### Band gap and refractive index of crystals that contain calcium, calculated values

Here are the band gap and refractive index of 12 crystals that contain calcium. None of these values is taken from experiment: each comes from my own PBEsol calculation in Quantum ESPRESSO 7.5.

| crystal | structure | band gap (eV) | long-wavelength refractive index |
|---|---|---|---|
| BaCaF4 | R-3m | 6.41 | 1.55 |
| Ca3PbF8 | Pm-3m | 4.95 | 1.61 |
| CaSO4 | Cmcm | 6.08 | 1.66 |
| CaCl2 | rutile | 5.24 | 1.69 |
| CaBrCl | P2/m | 4.71 | 1.75 |
| CaBrCl | Cmmm | 4.70 | 1.75 |
| CaC2 | P-1 | 1.22 | 2.05 |
| CaSi6N8 | Imm2 | 3.11 | 2.15 |
| Ca3PCl3 | Pm-3m | 1.66 | 2.16 |
| CaZrMoO6 | P312 | 2.72 | 2.21 |
| Ca2AsBr | P3m1 | 1.78 | 2.30 |
| CaZn2Cd3S6 | P3m1 | 1.36 | 2.41 |

In most cases, the crystal with the larger band gap has the lower refractive index. One counterexample is CaZrMoO6 compared with CaC2. Its band gap is larger (2.72 eV versus 1.22 eV), while its refractive index is higher (2.21 versus 2.05). In this table CaZn2Cd3S6 has the highest refractive index, 2.41, and BaCaF4 the lowest, 1.55.